## Elastic constant C13, volume per atom and Poisson's ratio for a set of crystals of space group P-6m2

The values in the table come from PET-OMat-S calculations in UPET and give the elastic constant C13, volume per atom and Poisson's ratio of 15 crystals of space group P-6m2.

```
crystal      C13 (GPa)  volume per atom (Å³)  Poisson's ratio
LaAlGa           35.98                24.652           0.1952
ScIn3C3          39.36                18.304           0.3688
TiMn6Al3As3      39.40                13.979           0.2175
MgMn6Ga3As3      49.74                14.344           0.2486
MgTaHg6          49.90                21.564           0.3896
CuAuSn2          51.11                21.601           0.3459
InCu9Sn2         86.57                15.522           0.4198
Fe2CoPd          88.65                12.605           0.3818
Ni3Ge2           93.62                13.164           0.3577
TiIn2CoN4       106.97                13.441           0.3896
TiNi6Si3Ge3     107.63                12.669           0.2975
TiNbN2          121.01                10.490           0.2282
PtRu5           165.37                14.086           0.2876
NiPtRu2         179.77                13.624           0.3310
Hf2W3N5         195.83                10.939           0.2956
```

The table shows no clear relation between the Poisson's ratio and the volume per atom.